### Calculated densities of states near the Fermi level for crystals that contain nickel

For this table I ran Quantum ESPRESSO 7.5 with rSCAN on 8 crystals that contain nickel and took their densities of states near the Fermi level from the output. The crystal structures I started from were relaxed with r2SCAN. I added the mean atomic mass for comparison, but it comes straight from the formula rather than from the calculations.

| crystal | structure | mean atomic mass (u) | DOS within 0.2 eV of the Fermi level (states/eV per atom) |
|---|---|---|---|
| NiMo | P4/mmm | 77.32 | 0.98 |
| NbAlNiRu | P4mm | 69.91 | 0.82 |
| TaAlNiRu | P4mm | 91.92 | 0.81 |
| NiS | NiAs type | 45.38 | 0.63 |
| AlNi | CsCl type | 42.84 | 0.38 |
| TiAlNiRu | P4mm | 58.65 | 0.34 |
| NiSi2 | fluorite | 38.29 | 0.27 |
| Ni2RuSi6 | P-3m1 | 43.00 | 0.24 |

As far as I can see, density of states near the Fermi level and mean atomic mass tend to rise together here. An exception I noticed is NiMo: its density of states near the Fermi level of 0.98 states/eV per atom is above the 0.81 states/eV per atom of TaAlNiRu, but its mean atomic mass, 77.32 u, is lower than the 91.92 u I get for TaAlNiRu. With a density of states near the Fermi level of 0.82 states/eV per atom, NbAlNiRu is close to TaAlNiRu at 0.81 states/eV per atom. Their mean atomic masses, though, are 69.91 u and 91.92 u.